Bulk modulus, mean nearest-neighbour distance and elastic constant C11 of crystals that contain carbon

Below are 9 crystals that contain carbon. Their bulk modulus, mean nearest-neighbour distance and elastic constant C11 come from calculations with PET-OMat-S in UPET.

| crystal | bulk modulus (GPa) | mean nearest-neighbour distance (Å) | C11 (GPa) |
|---|---|---|---|
| Ge5Sn2C (P3m1) | 54 | 2.42 | 79.1 |
| TiNbSiC (R3m) | 165 | 2.29 | 245.9 |
| HfCrSiC (R3m) | 161 | 2.21 | 236.0 |
| TiTa2WC2N2 (P3m1) | 290 | 2.20 | 460.6 |
| CdSiTeC (R3m) | 44 | 2.13 | 86.9 |
| Ti2C (Fd-3m) | 137 | 2.11 | 173.6 |
| TiCrC2 (P4/mmm) | 218 | 2.11 | 405.6 |
| Ti3TaC4 (P-43m) | 167 | 2.06 | 217.9 |
| KAlC2O6 (R-3) | 61 | 1.50 | 184.1 |

There is no clear trend between mean nearest-neighbour distance and bulk modulus in this set of crystals. For mean nearest-neighbour distance, HfCrSiC and TiTa2WC2N2 are almost equal (2.21 Å and 2.20 Å). For bulk modulus, they are clearly apart (161 GPa and 290 GPa). Ge5Sn2C has the largest mean nearest-neighbour distance in the table, at 2.42 Å. KAlC2O6 has the smallest mean nearest-neighbour distance, at 1.50 Å.